The numbers below are calculated, not measured: mean nearest-neighbour distance and work function for 12 films with (110) faces, obtained with PBEsol in GPAW 26.7.0.

```
crystal         crystal structure                    film  mean nearest-neighbour distance (Å)  work function (eV)
ZrAu2(110)                 I4/mmm                  10.0 Å                                 2.86                4.46
TiGaNiRu(110)                P4mm                   4.3 Å                                 2.45                4.64
Sn(110)                  I4_1/amd                   4.1 Å                                 2.92                4.45
NbFeCoSi(110)               F-43m                   6.2 Å                                 2.43                4.39
WSi2(110)                       –   9 Å, W at the surface                                 2.52                4.42
AlPt(110)               CsCl type                  10.8 Å                                 2.59                4.83
HfTiSi4(110)                 F222                   6.3 Å                                 2.49                4.06
AgSnPb(110)                  Fmmm                   7.4 Å                                 2.91                4.00
TiVSi4(110)                  F222                   4.0 Å                                 2.49                4.03
MnNi2Sn(110)              Heusler                   8.4 Å                                 2.51                4.52
Co5Mo4Si6(110)                  –  9 Å, Mo at the surface                                 2.30                5.12
ScS(110)                        –  9 Å, Sc at the surface                                 2.51                3.11
```

The largest work function in the table belongs to Co5Mo4Si6(110) (5.12 eV). The smallest belongs to ScS(110) (3.11 eV). Sorting by work function doesn't put the mean nearest-neighbour distance values in any recognisable order for this table.